# Table of ionisation energy, surface energy and minimum direct gap for films that contain copper

Below are calculated ionisation energy, surface energy and minimum direct gap for 13 films that contain copper. Method: PBE, program: CP2K.

| crystal | crystal structure | film | ionisation energy (eV) | surface energy (J/m²) | minimum direct gap (eV) |
|---|---|---|---|---|---|
| AlGaCu2O4(010) | C2/m | 4.4 Å | 4.7 | 1.17 | 0.69 |
| AlInCu2O4(010) | C2/m | 4.6 Å | 4.7 | 0.92 | 0.33 |
| SrCuP(11-20) | P6_3/mmc | 8.3 Å | 3.3 | 0.86 | 0.63 |
| ScInCu2O4(11-20) | P-3m1 | 6.6 Å | 4.6 | 0.82 | 0.44 |
| LaCuO2(11-20) | R-3m | 5.7 Å | 3.4 | 0.79 | 1.88 |
| Cu2O(111) | Pn-3m | 7.5 Å | 4.9 | 0.75 | 0.52 |
| YCuO2(11-20) | R-3m | 3.5 Å | 4.9 | 0.75 | 2.49 |
| InCuO2(11-20) | R3m | 3.5 Å | 5.2 | 0.53 | 0.97 |
| ScCuS2(11-20) | P3m1 | 3.7 Å | 5.4 | 0.45 | 1.74 |
| GaCuS2(110) | I-42d | 7.6 Å | 5.4 | 0.42 | 1.25 |
| CuInS2(110) | I-42d | 3.9 Å | 5.5 | 0.33 | 1.36 |
| GaCuSe2(110) | I-42d | 10.0 Å | 5.2 | 0.33 | 0.84 |
| InCuSe2(11-20) | R3m | 4.2 Å | 5.3 | 0.22 | 1.16 |

On the whole, surface energy goes down as ionisation energy goes up: where the ionisation energy is higher, the surface energy tends to be lower. Compare AlGaCu2O4(010) and LaCuO2(11-20): AlGaCu2O4(010) has an ionisation energy of 4.7 eV and LaCuO2(11-20) one of 3.4 eV, so AlGaCu2O4(010) has the higher ionisation energy. Its surface energy is higher, though: 1.17 J/m² for AlGaCu2O4(010), 0.79 J/m² for LaCuO2(11-20).

The same thing happens with ScCuS2(11-20) and GaCuSe2(110). With 5.4 eV, ScCuS2(11-20) has the higher ionisation energy (against 5.2 eV for GaCuSe2(110)), but its surface energy is higher: 0.45 J/m² against 0.33 J/m². Of all the crystals here, InCuSe2(11-20) has the lowest surface energy, 0.22 J/m², and AlGaCu2O4(010) the highest, 1.17 J/m². Averaged over the 7 crystals that contain oxygen, the surface energy is 0.82 J/m². For the rest it is 0.43 J/m².